### Calculated values of band gap and effective hole mass for a set of crystals that contain calcium

For this table we calculated the band gap and effective hole mass of 6 crystals that contain calcium, using LDA as implemented in CP2K. Structure relaxation was done in an earlier step, using PBE. Mean atomic masses are taken from the formulas and are not part of the calculated output.

| crystal | structure | band gap (eV) | hole mass (mₑ) | mean atomic mass (u) |
|---|---|---|---|---|
| CaLaTlMoO6 | F-43m | 1.5 | 1.04 | 57.53 |
| CaMnI2F2 | R-3m | 1.7 | 1.91 | 64.47 |
| CaLaAlO4 | I4mm | 2.9 | 1.35 | 38.57 |
| Ca2VBiO6 | I4/m | 0.7 | 0.30 | 43.61 |
| Ca2Zn2CdO5 | R3m | 0.9 | 0.90 | 40.33 |
| Ca2ZnCdO4 | Pm | 1.4 | 1.32 | 40.24 |

Crystals with a larger band gap tend to have a larger effective hole mass as well, though not in every case. One exception is CaLaTlMoO6. Its band gap is larger than that of Ca2ZnCdO4 (1.5 eV against 1.4 eV), yet its effective hole mass is smaller (1.04 mₑ against 1.32 mₑ). If you sort by effective hole mass, CaMnI2F2 comes out on top with 1.91 mₑ, while Ca2VBiO6 sits at the bottom with 0.30 mₑ.